The table lists the maximum shift of a host atom and maximum gap near the Fermi level of 6 point defects in crystals that contain iodine, calculated with PBE in GPAW.

```
crystal,crystal structure,defect,max. shift of a host atom (Å),max. gap near the Fermi level (eV)
K4I3Cl,Pm-3m,"K interstitial, cell of 33 atoms",1.107,3.833
BaI2,P-62m,"Ba interstitial, cell of 28 atoms",1.487,2.750
LiI,wurtzite,"I vacancy, −1.2% biaxial strain in the (0001) plane, cell of 35 atoms",0.243,2.687
TlI,rock salt,"Tl vacancy, cell of 31 atoms",0.080,2.136
CsI,CsCl type,"I interstitial, cell of 33 atoms",0.974,2.084
Li4PbSe2I2,P4/mmm,"Pb-on-I antisite (8-fold site), cell of 36 atoms",0.057,0.239
```

The maximum gap near the Fermi level ranges from 0.239 eV for the Pb-on-I antisite in Li4PbSe2I2 to 3.833 eV for the K interstitial in K4I3Cl. As a rule, a larger maximum gap near the Fermi level goes with a larger maximum shift of a host atom, though not in every case. The tendency does not hold for the K interstitial in K4I3Cl and the Ba interstitial in BaI2. The maximum gap near the Fermi level of the K interstitial in K4I3Cl, 3.833 eV, is larger than that of the Ba interstitial in BaI2, 2.750 eV, but its maximum shift of a host atom, 1.107 Å, is smaller than the 1.487 Å of the Ba interstitial in BaI2.